Using MACE 0.3.16 at the MACE-MPA-0 level, we calculated the density, elastic constant C33, elastic constant C12 and shear modulus of 14 crystals that contain titanium. The results are tabulated below.

```json
[
  {"crystal": "Ti4VN5 (R-3m)", "density (g/cm³)": 5.554, "C33 (GPa)": 386.57, "C12 (GPa)": 134, "shear modulus (GPa)": 143},
  {"crystal": "Zr2TiNb2N5 (R-3m)", "density (g/cm³)": 7.220, "C33 (GPa)": 371.87, "C12 (GPa)": 193, "shear modulus (GPa)": 110},
  {"crystal": "ZrTi2MoN4 (P4/mmm)", "density (g/cm³)": 6.619, "C33 (GPa)": 362.65, "C12 (GPa)": 246, "shear modulus (GPa)": 99},
  {"crystal": "TiTaNbN3 (I4mm)", "density (g/cm³)": 9.627, "C33 (GPa)": 442.42, "C12 (GPa)": 290, "shear modulus (GPa)": 99},
  {"crystal": "HfTiSi2O8 (I-4m2)", "density (g/cm³)": 5.402, "C33 (GPa)": 453.39, "C12 (GPa)": 89, "shear modulus (GPa)": 98},
  {"crystal": "Nd2TiAlO6 (P4/mmm)", "density (g/cm³)": 6.609, "C33 (GPa)": 292.79, "C12 (GPa)": 123, "shear modulus (GPa)": 94},
  {"crystal": "TiCo4W (R-3m)", "density (g/cm³)": 10.532, "C33 (GPa)": 287.87, "C12 (GPa)": 158, "shear modulus (GPa)": 84},
  {"crystal": "Sr3TiNb2O9 (P-3m1)", "density (g/cm³)": 5.384, "C33 (GPa)": 263.74, "C12 (GPa)": 110, "shear modulus (GPa)": 84},
  {"crystal": "TiTaWN3 (P-6)", "density (g/cm³)": 11.810, "C33 (GPa)": 534.90, "C12 (GPa)": 287, "shear modulus (GPa)": 65},
  {"crystal": "ZrTi5O6 (P-62m)", "density (g/cm³)": 5.556, "C33 (GPa)": 316.89, "C12 (GPa)": 128, "shear modulus (GPa)": 62},
  {"crystal": "Ba2TiO4 (I4/mmm)", "density (g/cm³)": 5.822, "C33 (GPa)": 183.92, "C12 (GPa)": 68, "shear modulus (GPa)": 55},
  {"crystal": "Ti4FeNiIr2 (R-3m)", "density (g/cm³)": 9.947, "C33 (GPa)": 288.14, "C12 (GPa)": 152, "shear modulus (GPa)": 43},
  {"crystal": "CeTiS2 (R-3m)", "density (g/cm³)": 5.603, "C33 (GPa)": 134.77, "C12 (GPa)": 43, "shear modulus (GPa)": 42},
  {"crystal": "Ti2SnPb3O9 (P4mm)", "density (g/cm³)": 7.410, "C33 (GPa)": 54.45, "C12 (GPa)": 86, "shear modulus (GPa)": 34}
]
```

- In terms of elastic constant C33, the extremes are TiTaWN3 (534.90 GPa) and Ti2SnPb3O9 (54.45 GPa).
- As a rule, though not in every case, the shear modulus is higher where the elastic constant C33 is higher.
- TiTaWN3 and ZrTi2MoN4 go against this tendency. TiTaWN3 has the higher elastic constant C33 (534.90 GPa against 362.65 GPa), yet its shear modulus is lower (65 GPa against 99 GPa).
- A near-identical elastic constant C33, 292.79 GPa for Nd2TiAlO6 and 288.14 GPa for Ti4FeNiIr2, does not bring a similar shear modulus. The values are 94 GPa and 43 GPa.